The table below lists the distance to the site's neighbours, change in volume per atom and density of states near the Fermi level of 11 point defects in crystals that contain aluminium, as calculated with PBEsol in VASP 6.6.1.

\begin{tabular}{lrrrrr}
\hline
crystal & crystal structure & defect & mean distance to neighbours (Å) & change in volume (\%) & DOS within 0.4 eV of the Fermi level (states/eV per atom) \\
\hline
Ti3Nb3Al2C4 & P-3m1 & 25\% In & 3.0509 & 1.3 & 0.31 \\
Ta2AlC & P6\_3/mmc & Ge-doped, cell of 32 atoms & 2.9454 & -0.2 & 0.34 \\
AlNiCu & I4mm & In-doped, cell of 27 atoms & 2.7079 & 2.3 & 0.44 \\
TaAlCo2 & P4/mmm & 6.25\% Cu & 2.6700 & 0.5 & 0.71 \\
Al3Cu2Ir & Cmmm & Zn-doped, cell of 24 atoms & 2.7434 & -0.2 & 0.24 \\
TiAl4Mo & Amm2 & 25\% W, −1\% biaxial strain in the (010) plane & 2.7949 & -0.1 & 0.62 \\
Al3Ga & Cmmm & Si-doped, cell of 32 atoms & 2.8423 & -0.4 & 0.39 \\
Al2Cu3Pt5 & C2/m & 20\% Zn & 2.6772 & -0.8 & 0.48 \\
La2Al3In & Pmm2 & Hg-doped, cell of 24 atoms & 2.7088 & 0.7 & 0.59 \\
Hf4Al3 & P6/mmm & 25\% Y, +3\% biaxial strain in the (0001) plane & 2.7005 & 2.3 & 0.66 \\
NbAl2Ru2WMo2 & P-4m2 & 12.5\% Zn & 2.6730 & -0.1 & 0.90 \\
\hline
\end{tabular}

The distances to the site's neighbours roughly run against the densities of states near the Fermi level, with the smaller distances to the site's neighbours found mostly among the crystals of higher density of states near the Fermi level. A counterexample is TiAl4Mo with 25% W, whose density of states near the Fermi level (0.62 states/eV per atom) is higher than that of In-doped AlNiCu (0.44 states/eV per atom) but whose distance to the site's neighbours (2.7949 Å) is larger than the value for In-doped AlNiCu (2.7079 Å). Separating the 3 crystals that contain copper from the others gives mean densities of states near the Fermi level of 0.39 states/eV per atom and 0.56 states/eV per atom, respectively.